This table gives mean nearest-neighbour distance and density for 10 crystals that contain nitrogen. They were computed in VASP 6.6.1 at the r2SCAN+rVV10 level. Mean atomic masses come from the formulas, not from the calculations.

| crystal | structure | mean nearest-neighbour distance (Å) | mean atomic mass (u) | density (g/cm³) |
|---|---|---|---|---|
| B4P3N | Imm2 | 1.64 | 18.8 | 2.1 |
| AlP2N3 | Fmm2 | 1.71 | 21.8 | 3.3 |
| Al5BN6 | R3 | 1.76 | 19.1 | 3.3 |
| AlBSbN | Cm | 1.86 | 43.4 | 4.6 |
| ReNCl4 | I4 | 2.09 | 57.0 | 4.2 |
| WMo3N2 | Imm2 | 2.11 | 83.3 | 11.5 |
| Zr2Ti4NbN7 | R-3m | 2.17 | 40.3 | 6.5 |
| Sc3GaN4 | Cmmm | 2.20 | 32.6 | 4.9 |
| InN | NiAs type | 2.35 | 64.4 | 8.3 |
| HoN | rock salt | 2.42 | 89.5 | 10.5 |

Of all entries, HoN has the largest mean nearest-neighbour distance (2.42 Å) and B4P3N the smallest (1.64 Å). A higher density is, as a rule, accompanied by a larger mean nearest-neighbour distance. Compare WMo3N2 and Sc3GaN4: the density is 11.5 g/cm³ for WMo3N2 and 4.9 g/cm³ for Sc3GaN4, while the mean nearest-neighbour distance is 2.11 Å and 2.20 Å. So the crystal with the higher density here has the smaller mean nearest-neighbour distance.